## Results for crystals that contain titanium: minimum direct gaps

For 13 crystals that contain titanium, we calculated the minimum direct gaps with PBE, using GPAW. The results are collected in the following table. The crystal structures had been relaxed with PBEsol before these calculations. The column with the mean atomic mass needs no calculation, since the formula alone determines it.

\begin{tabular}{lrrr}
\hline
crystal & structure & mean atomic mass (u) & minimum direct gap (eV) \\
\hline
TiSi2O6 & I4/mmm & 22 & 0.19 \\
ZrTiO4 & Pmc2\_1 & 34 & 3.01 \\
SrTiO3 & cubic perovskite & 37 & 2.26 \\
SrTiO3 & P4mm & 37 & 2.33 \\
Rb2TiCl6 & Fm-3m & 48 & 2.13 \\
SrTi2PbO6 & Fm-3m & 49 & 2.01 \\
ScTi2AgO6 & I-42m & 34 & 1.79 \\
ZrTi3O8 & Pmmm & 30 & 1.93 \\
SrHfTiSnO6 & F-43m & 53 & 2.58 \\
TiSnO4 & P6\_3mc & 38 & 3.96 \\
CaTiO3 & P4mm & 27 & 2.89 \\
SrCaTiSnO6 & P4mm & 39 & 2.45 \\
Li8TiO6 & P6\_3cm & 13 & 4.25 \\
\hline
\end{tabular}

Knowing the minimum direct gap of a crystal here does not tell you much about its mean atomic mass. Of all crystals here, TiSi2O6 comes out with the smallest minimum direct gap, 0.19 eV. At the other end is Li8TiO6, with 4.25 eV.